The following table gives calculated values of density and effective electron mass for 11 crystals of three elements. All calculations used r2SCAN and were run in the unnamed plane-wave code.

<table>
<tr><th>crystal</th><th>structure</th><th>density (g/cm³)</th><th>electron mass (mₑ)</th></tr>
<tr><td>Ca3SiS</td><td>P3m1</td><td>2.104</td><td>0.541</td></tr>
<tr><td>Sr3Bi2O8</td><td>R-3m</td><td>6.119</td><td>0.332</td></tr>
<tr><td>Zr2HfN4</td><td>I-42d</td><td>6.309</td><td>0.592</td></tr>
<tr><td>Mg2Nb2O7</td><td>C2/m</td><td>3.876</td><td>2.010</td></tr>
<tr><td>LiAuTe</td><td>Fddd</td><td>6.925</td><td>0.369</td></tr>
<tr><td>Ag3Br2Cl</td><td>P-3m1</td><td>6.186</td><td>0.238</td></tr>
<tr><td>BaIF</td><td>P4/nmm</td><td>5.339</td><td>0.482</td></tr>
<tr><td>HfCdN2</td><td>P3m1</td><td>9.708</td><td>0.228</td></tr>
<tr><td>ZrSi3O8</td><td>P2/m</td><td>4.677</td><td>0.912</td></tr>
<tr><td>V3In3N8</td><td>P-6</td><td>4.865</td><td>2.188</td></tr>
<tr><td>Sr3Sn2O7</td><td>I4/mmm</td><td>5.958</td><td>0.342</td></tr>
</table>

Reading down the effective electron mass column, the largest value is that of V3In3N8, 2.188 mₑ, and the smallest value is that of HfCdN2, 0.228 mₑ. As a rule, though not without exception, a crystal with a higher density has a smaller effective electron mass. The trend does not hold for every pair. Zr2HfN4 has the higher density (6.309 g/cm³ against 5.958 g/cm³), yet its effective electron mass is larger than that of Sr3Sn2O7 (0.592 mₑ against 0.342 mₑ).